Calculated maximum atomic spin moment and gap between filled and empty levels of antimony-doped crystals

Using PBE in GPAW 26.7.0, we calculate the maximum atomic spin moment and gap between filled and empty levels for each of 8 antimony-doped crystals. The table shows the values.

```
crystal    crystal structure                             defect  max. spin moment of an atom (μB)  gap between filled and empty levels (eV)
GeSe                       –  Sb-doped, sheet, cell of 32 atoms                              0.20                                       0.4
SiGeN2O                 P2_1         Sb-doped, cell of 30 atoms                              0.18                                       0.3
Rb2TiCl6               Fm-3m         Sb-doped, cell of 36 atoms                              0.18                                       0.2
Si3N4                   P31c         Sb-doped, cell of 28 atoms                              0.20                                       0.1
Sr2SeS                P4/mmm         Sb-doped, cell of 32 atoms                              0.23                                       0.0
HfSnSe2S2                 C2         Sb-doped, cell of 30 atoms                              0.09                                       0.0
Si3Ge3N8                  Pm         Sb-doped, cell of 28 atoms                              0.16                                       0.0
MgZnSe2                  R3m         Sb-doped, cell of 28 atoms                              0.19                                       0.0
```

For the remaining crystals the mean gap between filled and empty levels is 0.1 eV, while for the 3 that contain germanium it is 0.2 eV. For these crystals, the maximum atomic spin moment tells us little about the gap between filled and empty levels: the two show no clear relation.